# Crystals that contain yttrium: density and mean nearest-neighbour distance

The following 19 crystals that contain yttrium were calculated with PBEsol in the unnamed plane-wave code, and the table gives their density and mean nearest-neighbour distance. Mean atomic masses in the table are derived from the formulae, not from the calculations.

```
crystal            density (g/cm³)  mean nearest-neighbour distance (Å)  mean atomic mass (u)
LuYCu2 (Heusler)              8.40                               2.9284                 97.74
Y2AsTe (R-3m)                 6.09                               2.9007                 95.08
Y4BiSbS4 (P4/mmm)             5.19                               2.8347                 81.46
YScPt2Bi2 (P-4m2)            11.12                               2.8241                157.00
CeYAg2Se4 (C2/m)              6.74                               2.8096                 95.08
YPt5 (P6/mmm)                16.62                               2.7205                177.38
Y3TiCd5Si6 (P31m)             5.39                               2.6380                 69.68
YTi2Si2 (P-3m1)               3.95                               2.6056                 48.16
YGe3 (Cmcm)                   6.36                               2.6014                 76.70
YPt2Si2 (P4/nmm)             10.53                               2.5519                107.05
Y2CO (R-3m)                   5.74                               2.4496                 51.46
YCo2Si2 (I4/mmm)              6.15                               2.3940                 52.59
Y2InN3 (P4/mmm)               6.70                               2.3719                 55.78
Y2GaInN4 (R-3m)               6.89                               2.3134                 52.30
LaLu2YO6 (P4/mmm)             7.70                               2.2530                 67.38
Y2ScGaN4 (Pm)                 4.84                               2.0658                 43.56
YAl3B2N6 (P3m1)               3.64                               1.8494                 22.96
Y3Si5N9O (Pbcm)               4.28                               1.8140                 30.51
YC6 (P6_3/mmc)                3.78                               1.6090                 23.00
```

In general, the mean atomic mass is higher where the density is higher. The relation is a tendency, not a rule. A counterexample is Y2GaInN4 against Y4BiSbS4: its density is higher (6.89 g/cm³ against 5.19 g/cm³), but its mean atomic mass of 52.30 u is lower than the 81.46 u of Y4BiSbS4. Density is mean atomic mass over volume per atom. The mean atomic mass of Y4BiSbS4 is higher than that of Y2GaInN4, but the volume per atom is larger, 26.087 Å³ against 12.595 Å³, and this makes Y4BiSbS4 the less dense crystal. The same inconsistency appears for LaLu2YO6 relative to Y2AsTe. LaLu2YO6 has the higher density (7.70 g/cm³ vs. 6.09 g/cm³), whereas its mean atomic mass is lower (67.38 u vs. 95.08 u). Y2AsTe is the less dense of the two although its atoms are heavier than those of LaLu2YO6. The reason is its larger volume per atom, 25.931 Å³ against 14.536 Å³. Since density is mean atomic mass divided by volume per atom, this accounts for the difference. The mean density is 12.76 g/cm³ over the 3 crystals that contain platinum and 5.74 g/cm³ over all other entries. In this table the density is highest for YPt5 and lowest for YAl3B2N6, with values of 16.62 g/cm³ and 3.64 g/cm³.